The table lists density of states near the Fermi level and work function for 12 films that contain aluminium. All values were calculated with LDA in GPAW. All crystal structures come from an earlier relaxation with PBEsol.

```
crystal,crystal structure,film,DOS within 0.2 eV of the Fermi level (states/eV per atom),work function (eV)
LaCeAl6(111),–,"10 Å, La at the surface",0.93,3.339
HfAl2(10-10),P6_3/mmc,9.0 Å,0.50,4.127
Al5Cu7Sn2(110),–,"14 Å, Sn at the surface",0.32,4.178
Al5Co(001),–,"13 Å, Al at the surface",0.54,4.253
ScTaAlGa(110),–,"7 Å, Al at the surface",0.97,4.263
AlInPt2(110),–,"9 Å, In at the surface",0.47,4.312
TiAl4Co(010),–,"10 Å, Al at the surface",0.68,4.404
AlCu(110),P4/mmm,11.8 Å,0.35,4.699
Al2Ni(100),–,"8 Å, Al at the surface",0.32,4.763
AlNiRu(001),Cmcm,9.4 Å,1.06,4.927
Al2CoRu(110),P4/mmm,8.2 Å,0.97,5.053
AlCo(110),–,"8 Å, Al at the surface",0.74,5.114
```

In this set, the work function does not follow the density of states near the Fermi level in any clear way.